**The distance to the site's neighbours, maximum atomic spin moment and maximum gap near the Fermi level of point defects in crystals that contain yttrium**

The distance to the site's neighbours, maximum atomic spin moment and maximum gap near the Fermi level of 9 point defects in crystals that contain yttrium are listed below. They were computed with VASP, using PBE.

| crystal | crystal structure | defect | mean distance to neighbours (Å) | max. spin moment of an atom (μB) | max. gap near the Fermi level (eV) |
|---|---|---|---|---|---|
| LaYAlGaO6 | R3 | Cd-doped, cell of 40 atoms | 2.199 | 0.07 | 3.7 |
| YTaO4 | P2/c | Ti-doped, cell of 24 atoms | 2.052 | 0.13 | 3.6 |
| LuY3O6 | R3 | Ba-doped, cell of 30 atoms | 2.698 | 0.16 | 4.2 |
| Y2Hf2O7 | Fd-3m | Bi-doped, cell of 44 atoms | 2.253 | 0.17 | 2.3 |
| YAlO3 | R-3c | 25% Ba | 2.572 | 0.20 | 4.6 |
| YAuO2 | P6_3/mmc | F-doped, −1.5% biaxial strain in the (0001) plane, cell of 32 atoms | 2.330 | 0.32 | 1.3 |
| Y3TaO7 | Cmcm | 8.33% Zr | 2.341 | 0.44 | 2.8 |
| Y2O3 | P-3m1 | 11.1% N | 2.602 | 0.51 | 2.8 |
| Cs2NaYF6 | Fm-3m | 8.33% S | 2.742 | 0.51 | 3.8 |

The distance to the site's neighbours of Cs2NaYF6 with 8.33% S is 2.742 Å, the largest in the table. The distance to the site's neighbours of Ti-doped YTaO4 is 2.052 Å, the smallest. Most crystals with a larger distance to the site's neighbours also have a larger maximum atomic spin moment. The rule is not strict. Ba-doped LuY3O6 and F-doped YAuO2 go against this tendency. The distance to the site's neighbours of Ba-doped LuY3O6 is larger, 2.698 Å against 2.330 Å. Yet its maximum atomic spin moment is smaller, 0.16 μB against 0.32 μB.